# Table of volume per atom and density of states near the Fermi level for crystals of three elements

Listed below are 13 crystals of three elements together with their volume per atom and density of states near the Fermi level, as obtained from calculations with rev-vdW-DF2 in VASP. Unlike the other columns, the mean atomic mass is derived from the formula alone and not from the calculations.

| crystal | mean atomic mass (u) | volume per atom (Å³) | DOS within 0.2 eV of the Fermi level (states/eV per atom) |
|---|---|---|---|
| Bi2Sb2O3 (R-3m) | 101.4 | 20.7 | 0.2 |
| B3SbN4 (Pm) | 26.3 | 9.5 | 0.2 |
| SiPb6C3 (R3m) | 130.7 | 22.5 | 0.5 |
| GePb2C (P3m1) | 124.8 | 22.9 | 0.5 |
| GaAgO2 (P4/mmm) | 52.4 | 12.9 | 0.5 |
| Ni2SbTe2 (P6_3/mmc) | 98.9 | 20.9 | 0.5 |
| ZrWS4 (P2/m) | 67.2 | 19.5 | 0.5 |
| CdFeO2 (P4/mmm) | 50.1 | 11.7 | 0.6 |
| NiSn3Te4 (R3m) | 115.7 | 28.8 | 0.6 |
| FeSbSe4 (P-6m2) | 82.2 | 22.3 | 0.6 |
| NbMoN2 (P4/mmm) | 54.2 | 10.5 | 0.7 |
| NbSnTe4 (P-6m2) | 120.3 | 29.0 | 0.9 |
| Nb2AgRu (P4/mmm) | 98.7 | 16.6 | 0.9 |

As a rule, though not without exceptions, a larger volume per atom is accompanied by a higher mean atomic mass. Against this tendency, NiSn3Te4 has a larger volume per atom than SiPb6C3 (28.8 Å³ and 22.5 Å³) but a lower mean atomic mass (115.7 u and 130.7 u). The crystals SiPb6C3 and FeSbSe4 have nearly the same volume per atom (22.5 Å³ and 22.3 Å³) but clearly different values of mean atomic mass (130.7 u and 82.2 u).